**Calculated minimum optical phonon frequency and Poisson's ratio of crystals that contain phosphorus**

Listed below are the minimum optical phonon frequency and Poisson's ratio of 8 crystals that contain phosphorus, as calculated with PBE in VASP 6.6.1.

| crystal | min. optical phonon at Γ (cm⁻¹) | Poisson's ratio |
|---|---|---|
| In3SbAsP (Imm2) | 42.6 | 0.2806 |
| GaInSbP (Pmm2) | 55.6 | 0.2607 |
| Ga4Sb3P (P-43m) | 60.8 | 0.2375 |
| InBSbP (R3m) | 64.7 | 0.2357 |
| Mg2PBr (P3m1) | 66.5 | 0.3245 |
| Li2TaPO6 (R-3) | 112.5 | 0.2244 |
| Ta2AsP (Imm2) | 126.2 | 0.2643 |
| ZrCoP (half-Heusler) | 254.6 | 0.2899 |

No clear connection between minimum optical phonon frequency and Poisson's ratio can be seen in these data. At the top end of the Poisson's ratio range stands Mg2PBr with 0.3245. The bottom end is Li2TaPO6 with 0.2244.